The table below lists the bulk modulus, formation energy and band gap of 6 crystals that contain oxygen, all calculated with vdW-DF-cx in SIESTA.

| crystal | bulk modulus (GPa) | formation energy (eV/atom) | band gap (eV) |
|---|---|---|---|
| HfTiO4 (I4_1md) | 223.18 | -3.47 | 2.3 |
| BaSrNb2O6 (Fm-3m) | 185.67 | -3.18 | 0.0 |
| Li2TaSbO6 (R3) | 132.95 | -2.25 | 2.6 |
| InWO4 (Cmmm) | 188.98 | -1.90 | 0.0 |
| TiPbSeO2 (P4/mmm) | 115.85 | -1.80 | 0.0 |
| Sr3PbO (Pm-3m) | 47.33 | -1.72 | 0.0 |

The formation energy spans from -3.47 eV/atom for HfTiO4 up to -1.72 eV/atom for Sr3PbO. There is an inverse tendency here: a higher formation energy usually comes with a lower bulk modulus. The tendency does not always hold. For InWO4 the formation energy is -1.90 eV/atom, for BaSrNb2O6 it is -3.18 eV/atom. The bulk modulus of InWO4 is 188.98 GPa, which is higher than the 185.67 GPa of BaSrNb2O6.